**Computed density and shear modulus for a set of crystals of three elements**

Calculations with PBE in VASP supply the density and shear modulus of the 10 crystals of three elements shown below.

```
crystal   structure  density (g/cm³)  shear modulus (GPa)
Zr2CN        P4/mmm              6.9                  174
Ta2WSi6        C222              9.2                  147
TaAlB4         Pmmm              7.8                  139
Nb2WMo2      I4/mmm             11.2                   95
LuTaO4         Cmmm              9.0                   89
ScInNi2     Heusler              7.4                   52
LiIn2Ir     Heusler             10.2                   39
ZrWGe          P3m1             10.2                   34
Na6CdCl8      Fm-3m              2.4                   12
KNa3Se2       P-4m2              2.5                   10
```

The values of density lie between 2.4 g/cm³, found for Na6CdCl8, and 11.2 g/cm³, found for Nb2WMo2. The density and the shear modulus do not appear to be related in any systematic way here. The mean density is 10.2 g/cm³ for the 3 crystals that contain tungsten, as against 6.6 g/cm³ for the rest of the table.

With PBE, volumes tend to come out slightly too large. The densities are correspondingly somewhat too low.